### Results for crystals that contain mercury: minimum optical phonon frequency and minimum direct gap

The table lists minimum optical phonon frequency and minimum direct gap for 17 crystals that contain mercury, all calculated with PBE in Quantum ESPRESSO.

| crystal | min. optical phonon at Γ (cm⁻¹) | minimum direct gap (eV) |
|---|---|---|
| Cd2HgSeS2 (P3m1) | 23.6 | 0.159 |
| MgHgTeSe (R3m) | 32.4 | 0.180 |
| AlInHgO4 (R3m) | 34.9 | 0.188 |
| Cd4HgTe5 (Imm2) | 22.0 | 0.229 |
| MgCd2HgSe4 (Amm2) | 23.5 | 0.288 |
| MgCd2HgTe4 (Amm2) | 21.9 | 0.329 |
| CuAgHgI4 (P222) | 27.4 | 0.588 |
| MgHgS2 (R3m) | 45.2 | 0.691 |
| HgTe (P3_221) | 16.8 | 0.703 |
| MgHgS2 (P3m1) | 46.4 | 0.719 |
| Be3HgS4 (P3m1) | 42.2 | 1.011 |
| K4HgP2 (R-3m) | 51.0 | 1.014 |
| TiHgN2 (P3m1) | 52.0 | 1.108 |
| Al2HgS4 (spinel) | 63.9 | 1.247 |
| RbKHgO2 (I4mm) | 62.0 | 2.158 |
| MgHgF4 (Cmmm) | 48.1 | 2.287 |
| CsHgF3 (cubic perovskite) | 54.8 | 2.368 |

- On the whole, a higher minimum optical phonon frequency went with a larger minimum direct gap in this table.
- The comparison of MgHgTeSe with HgTe ran the other way. With 32.4 cm⁻¹ against 16.8 cm⁻¹, MgHgTeSe had the higher minimum optical phonon frequency, yet its minimum direct gap of 0.180 eV was smaller than the 0.703 eV of HgTe.
- Of the crystals listed, 4 contain cadmium. Their mean minimum direct gap was 0.251 eV, that of the others 1.097 eV.